The table lists 17 crystals of space group Pmmm with their shear modulus, Poisson's ratio, Debye temperature and maximum zone-centre phonon frequency without LO shift. We calculate all values with EAM in LAMMPS.

```
crystal      shear modulus (GPa)  Poisson's ratio  elastic Debye temperature (K)  max. phonon at Γ, no LO shift (cm⁻¹)
Al8CoNi7                    72.5             0.31                         504.00                                 395.6
Fe2CoNi5                    66.8             0.32                         414.59                                 311.2
Fe3Ni8Pt                    65.5             0.33                         376.58                                 306.7
Fe2Ni5Pd                    58.1             0.33                         371.95                                 295.7
CoCu3                       55.3             0.31                         366.61                                 289.7
TiTaW6                     128.1             0.29                         359.67                                 282.8
Co3Pd                       55.1             0.36                         348.50                                 284.4
Fe2CoNi4Pt                  59.8             0.35                         347.31                                 302.4
CoNi2Pt                     61.4             0.36                         318.29                                 293.7
Co2PdPt                     66.2             0.36                         316.95                                 255.7
Fe2CoPd                     43.4             0.37                         314.09                                 268.6
FePd3                       55.5             0.37                         311.06                                 230.7
Fe3CoNi5Pt3                 54.3             0.36                         301.53                                 292.6
CoCu2Pt                     52.1             0.36                         290.65                                 281.8
FeNiPdPt                    52.2             0.38                         282.66                                 253.9
FeCoPt2                     61.5             0.37                         278.42                                 239.5
Fe2CoAu                     41.2             0.37                         266.69                                 244.3
```

As a rule, a higher shear modulus comes with a lower Poisson's ratio. The rule is a tendency, not a law. An exception is Co2PdPt against CoCu3. Its shear modulus is higher (66.2 GPa against 55.3 GPa), yet its Poisson's ratio is higher (0.36 against 0.31). The shear modulus ranges from 41.2 GPa for Fe2CoAu to 128.1 GPa for TiTaW6.